### Table of formation energy, mean nearest-neighbour distance and density for crystals that contain calcium

Listed below are the calculated formation energy, mean nearest-neighbour distance and density of 8 crystals that contain calcium. The calculations were done with SevenNet-l3i5 in SevenNet. No calculation is needed for the mean atomic mass, which follows from the formula.

| crystal | structure | mean atomic mass (u) | formation energy (eV/atom) | mean nearest-neighbour distance (Å) | density (g/cm³) |
|---|---|---|---|---|---|
| Ca2ScNbO6 | I4/m | 31 | −3.043 | 2.108 | 4.085 |
| Ca6SiGeO2 | Imm2 | 37 | −1.523 | 2.519 | 2.915 |
| CaZrCo4Si4 | C2/m | 48 | −0.730 | 2.374 | 5.615 |
| Ca4Sb2O | I4/mmm | 60 | −1.634 | 2.692 | 3.840 |
| CaHf2PbO6 | Amm2 | 70 | −2.948 | 2.132 | 8.351 |
| CaZr2SnS6 | P4/mmm | 53 | −1.109 | 2.690 | 3.582 |
| CaTi2O5 | Cmcm | 27 | −3.067 | 1.877 | 2.923 |
| Ca2NbRuO6 | I4/m | 37 | −2.324 | 2.100 | 5.008 |

In most cases, a larger mean nearest-neighbour distance goes together with a higher formation energy. The trend does not hold for Ca4Sb2O and CaZrCo4Si4. Although Ca4Sb2O has the larger mean nearest-neighbour distance of the two (2.692 Å against 2.374 Å), its formation energy is lower than that of CaZrCo4Si4 (−1.634 eV/atom against −0.730 eV/atom).